### Calculated mean nearest-neighbour distance and layer spacing of sheets that contain molybdenum

For 15 sheets that contain molybdenum, the table reports mean nearest-neighbour distance and layer spacing as obtained from calculations with r2SCAN+D3(BJ). These calculations were carried out in VASP.

```
crystal                   form  mean nearest-neighbour distance (Å)  layer spacing (Å)
MoTeS      parallel, Te over S                                 2.52              7.206
WMoTe2Se2             2 layers                                 2.61              6.809
WMoTeS3               2 layers                                 2.45              6.621
Mo2TeS3               2 layers                                 2.45              6.564
WMoSe3S               2 layers                                 2.47              6.539
W2MoSe3S3             2 layers                                 2.44              6.433
NbMoSe4               2 layers                                 2.55              6.361
MoPI                  2 layers                                 2.56              6.351
Mo2SeS3               3 layers                                 2.42              6.306
ReMoSeS3              3 layers                                 2.40              6.254
WMoS4                 2 layers                                 2.40              6.205
W2MoS6                2 layers                                 2.40              6.203
MoS2                  3 layers                                 2.40              6.163
TaMoSe2S2             2 layers                                 2.47              6.139
ReWMoS6               2 layers                                 2.38              6.136
```

Of the crystals listed, MoTeS has the largest layer spacing, at 7.206 Å. The smallest layer spacing belongs to ReWMoS6, at 6.136 Å. Crystals with a larger mean nearest-neighbour distance tend to have a larger layer spacing. One exception concerns MoPI and WMoTeS3. Of the two, MoPI has the larger mean nearest-neighbour distance, at 2.56 Å compared with 2.45 Å. Its layer spacing of 6.351 Å is nevertheless smaller than the 6.621 Å found for WMoTeS3. The 4 crystals that contain tellurium have a mean layer spacing of 6.800 Å. The remaining crystals average 6.281 Å.